Here are 11 films that contain zirconium with their work function, mean nearest-neighbour distance and density of states near the Fermi level. The values come from PBE calculations run in VASP.

```json
[
  {"crystal": "ZrWTe8(100)", "crystal structure": "P422", "film": "19.8 Å", "work function (eV)": 4.834, "mean nearest-neighbour distance (Å)": 2.873, "DOS within 0.2 eV of the Fermi level (states/eV per atom)": 0.550},
  {"crystal": "ZrTaNb2Tc4(110)", "crystal structure": "–", "film": "9 Å, Zr at the surface", "work function (eV)": 4.347, "mean nearest-neighbour distance (Å)": 2.681, "DOS within 0.2 eV of the Fermi level (states/eV per atom)": 0.943},
  {"crystal": "ZrSi2(001)", "crystal structure": "Cmcm", "film": "9.2 Å", "work function (eV)": 4.300, "mean nearest-neighbour distance (Å)": 2.540, "DOS within 0.2 eV of the Fermi level (states/eV per atom)": 0.384},
  {"crystal": "ZrTiSi2Ge2(100)", "crystal structure": "C2", "film": "6.6 Å", "work function (eV)": 4.089, "mean nearest-neighbour distance (Å)": 2.596, "DOS within 0.2 eV of the Fermi level (states/eV per atom)": 0.591},
  {"crystal": "ZrAlRh2(110)", "crystal structure": "–", "film": "8 Å, Zr at the surface", "work function (eV)": 3.966, "mean nearest-neighbour distance (Å)": 2.598, "DOS within 0.2 eV of the Fermi level (states/eV per atom)": 0.614},
  {"crystal": "Zr3Ru2WSi3(010)", "crystal structure": "Amm2", "film": "5.9 Å", "work function (eV)": 3.911, "mean nearest-neighbour distance (Å)": 2.566, "DOS within 0.2 eV of the Fermi level (states/eV per atom)": 0.954},
  {"crystal": "ZrAlNi(10-10)", "crystal structure": "P-62m", "film": "17.9 Å", "work function (eV)": 3.693, "mean nearest-neighbour distance (Å)": 2.568, "DOS within 0.2 eV of the Fermi level (states/eV per atom)": 0.656},
  {"crystal": "ZrTiN(010)", "crystal structure": "Cmmm", "film": "7.7 Å", "work function (eV)": 3.355, "mean nearest-neighbour distance (Å)": 2.139, "DOS within 0.2 eV of the Fermi level (states/eV per atom)": 1.000},
  {"crystal": "ZrSi(010)", "crystal structure": "Cmcm", "film": "10.0 Å", "work function (eV)": 3.218, "mean nearest-neighbour distance (Å)": 2.675, "DOS within 0.2 eV of the Fermi level (states/eV per atom)": 0.811},
  {"crystal": "Zr2CN(010)", "crystal structure": "C2/m", "film": "8.2 Å", "work function (eV)": 3.002, "mean nearest-neighbour distance (Å)": 2.216, "DOS within 0.2 eV of the Fermi level (states/eV per atom)": 0.312},
  {"crystal": "ZrHfWN3(010)", "crystal structure": "Imm2", "film": "4.5 Å", "work function (eV)": 2.828, "mean nearest-neighbour distance (Å)": 2.168, "DOS within 0.2 eV of the Fermi level (states/eV per atom)": 0.310}
]
```

The work function ranges from 2.828 eV for ZrHfWN3(010) up to 4.834 eV for ZrWTe8(100). Going up in mean nearest-neighbour distance, the work function mostly goes up as well: a larger mean nearest-neighbour distance tends to come with a larger work function. ZrSi(010) doesn't fit that tendency. Its mean nearest-neighbour distance is larger than that of ZrSi2(001) (2.675 Å against 2.540 Å), yet its work function is smaller (3.218 eV against 4.300 eV). A similar mean nearest-neighbour distance doesn't mean a similar work function here. ZrTaNb2Tc4(110) and ZrSi(010) have 2.681 Å and 2.675 Å, but 4.347 eV and 3.218 eV. Taking the 3 crystals that contain nitrogen as one group, their mean work function is 3.062 eV, while the other crystals average 4.045 eV.